### Values of minimum direct gaps in a set of crystals of space group Cmc2_1

The table lists the minimum direct gaps of 10 crystals of space group Cmc2_1, calculated with PBE in CP2K 2026.2. All calculations used structures relaxed beforehand with PBEsol. The mean atomic mass is not a calculated result but follows from the chemical formula.

```
crystal	mean atomic mass (u)	minimum direct gap (eV)
Y3GaO6	43.24	4.002
LaTaO4	63.98	3.583
ScAl2N3	23.49	2.936
YAl2N3	30.82	2.491
Ti2N2O	27.95	2.203
Cs2S3	72.40	1.413
Rb2S3	53.42	1.385
Cs2Se3	100.55	0.872
Ag2GeS3	64.09	0.632
Cs2Te3	129.72	0.522
```

Across the table, a higher mean atomic mass generally occurs with a smaller minimum direct gap. Exceptions exist. One is LaTaO4, whose mean atomic mass of 63.98 u is higher than the 27.95 u of Ti2N2O, while its minimum direct gap of 3.583 eV is larger than the 2.203 eV of Ti2N2O. The comparison of Y3GaO6 with ScAl2N3 also runs against the tendency. Y3GaO6 has a higher mean atomic mass, 43.24 u compared with 23.49 u, while its minimum direct gap, 4.002 eV, is larger than that of ScAl2N3, 2.936 eV. The mean minimum direct gap is 3.263 eV among the 3 crystals that contain oxygen and 1.464 eV among the rest.